Maximum gap near the Fermi level and maximum atomic spin moment for tellurium-doped crystals, as calculated

For 7 tellurium-doped crystals, the table gives the maximum gap near the Fermi level and maximum atomic spin moment. These are calculated values, obtained with HSE06 in VASP. The crystal structures used here had been relaxed beforehand with r2SCAN.

```
crystal     crystal structure                             defect  max. gap near the Fermi level (eV)  max. spin moment of an atom (μB)
CaCl2                fluorite         Te-doped, cell of 48 atoms                                3.41                             0.435
Na3ClO                  Pm-3m         Te-doped, cell of 40 atoms                                2.79                             0.278
PbTiO3                   P4mm         Te-doped, cell of 40 atoms                                2.43                             0.288
NiBr2                       –  Te-doped, sheet, cell of 36 atoms                                1.40                             1.596
BiFeO3                    R3c         Te-doped, cell of 30 atoms                                1.22                             4.120
GaN                  wurtzite         Te-doped, cell of 36 atoms                                1.12                             0.358
Cs2AgBiBr6              Fm-3m         Te-doped, cell of 30 atoms                                0.94                             0.408
```

In this table, the maximum atomic spin moment and the maximum gap near the Fermi level show no clear relation to each other. Of all the crystals in the table, Te-doped BiFeO3 has the largest maximum atomic spin moment, 4.120 μB, and Te-doped Na3ClO the smallest, 0.278 μB.